Here we collect maximum atomic spin moment and gap between filled and empty levels of 15 point defects in crystals that contain cadmium, each value calculated with HSE06 using VASP. We take structures that were relaxed beforehand with PBEsol, not with the method of these calculations.

| crystal | crystal structure | defect | max. spin moment of an atom (μB) | gap between filled and empty levels (eV) |
|---|---|---|---|---|
| ZnIn4CdO8 | F-43m | In vacancy, cell of 27 atoms | 0.501 | 0.000 |
| Cd2SbPS6 | – | Sb-on-Cd antisite, sheet, cell of 30 atoms | 0.055 | 0.000 |
| Cd4Te3Se | P-43m | Cd interstitial, cell of 33 atoms | 0.000 | 0.000 |
| Cd4Te2SeS | Pm | Sb-doped, cell of 32 atoms | 0.118 | 0.054 |
| CdHgSeS | P3m1 | Sb-doped, cell of 36 atoms | 0.253 | 0.220 |
| Mg3CdS4 | R3m | In-doped, −1.5% biaxial strain in the (111) plane, cell of 32 atoms | 0.302 | 0.245 |
| MgZnCd2Se4 | Cm | Bi-doped, cell of 32 atoms | 0.445 | 0.279 |
| Cd2Sb2O7 | Fd-3m | Sb vacancy, cell of 43 atoms | 0.768 | 0.285 |
| Cd2TeS | R3m | Cd vacancy (next to 1 S and 3 Te), cell of 27 atoms | 0.282 | 0.445 |
| ScAlCdO4 | R3m | Cd vacancy, cell of 27 atoms | 0.493 | 0.659 |
| CdI2 | – | 12.5% S, sheet | 0.478 | 0.950 |
| MgCdTe2 | R3m | 14.3% V, +0.75% biaxial strain in the (0001) plane | 2.599 | 1.545 |
| MgZnCdO3 | Cm | Ni-doped, cell of 36 atoms | 1.719 | 1.625 |
| MnCd4Te5 | I-4 | Te vacancy (next to 4 Cd), cell of 29 atoms | 4.474 | 2.031 |
| ZnCdSiO4 | I2_12_12_1 | P-doped, cell of 28 atoms | 0.364 | 2.150 |

The maximum atomic spin moment and the gap between filled and empty levels tend to rise together here: a larger maximum atomic spin moment usually comes with a larger gap between filled and empty levels. Compare the In vacancy in ZnIn4CdO8 with the Cd vacancy in Cd2TeS: the maximum atomic spin moment of the In vacancy in ZnIn4CdO8 is larger (0.501 μB against 0.282 μB), and still its gap between filled and empty levels is smaller, at 0.000 eV against 0.445 eV. The Te vacancy in MnCd4Te5 has the largest maximum atomic spin moment in the table, at 4.474 μB, and the Cd interstitial in Cd4Te3Se the smallest, at 0.000 μB.